This entry collects shear modulus, elastic constant C12 and mean nearest-neighbour distance of 18 crystals that contain fluorine, each obtained with PET-OMAD-S in UPET 0.3.1.

| crystal | structure | shear modulus (GPa) | C12 (GPa) | mean nearest-neighbour distance (Å) |
|---|---|---|---|---|
| CsF | rock salt | 11.1 | 14.8 | 2.97 |
| SrIF | P4/nmm | 14.2 | 11.0 | 2.78 |
| PbClF | P4/nmm | 19.6 | 43.0 | 2.70 |
| BaF2 | P-62m | 26.0 | 54.0 | 2.65 |
| BaAgSF | P4/nmm | 27.9 | 33.6 | 2.63 |
| BaZnAsF | P4/nmm | 28.6 | 26.6 | 2.59 |
| Co2PF | R-3m | 35.8 | 124.2 | 2.21 |
| RbMgF3 | cubic perovskite | 44.4 | 45.2 | 2.20 |
| ZrSF2 | P4/mmm | 41.1 | 10.6 | 2.17 |
| KMgF3 | cubic perovskite | 46.0 | 39.3 | 2.16 |
| HfSF2 | P4/mmm | 46.4 | 12.0 | 2.15 |
| KAuF4 | I4/mcm | 9.8 | 16.4 | 2.06 |
| KBrF4 | I4/mcm | 9.6 | 18.4 | 2.06 |
| ScF3 | ReO3 type | 42.0 | 16.7 | 2.01 |
| Li2HfF6 | P-31m | 37.5 | 29.7 | 2.01 |
| BaTiF6 | R-3m | 23.9 | 40.4 | 1.98 |
| AlF3 | ReO3 type | 74.8 | 39.8 | 1.81 |
| NaHF2 | I4/mcm | 19.1 | 40.5 | 1.47 |

The elastic constants C12 span 10.6 GPa (ZrSF2) to 124.2 GPa (Co2PF). Sorting by elastic constant C12 does not bring the shear moduli into any clear order. The elastic constant C12 barely separates BaTiF6 (40.4 GPa) from AlF3 (39.8 GPa). The shear modulus does: 23.9 GPa against 74.8 GPa.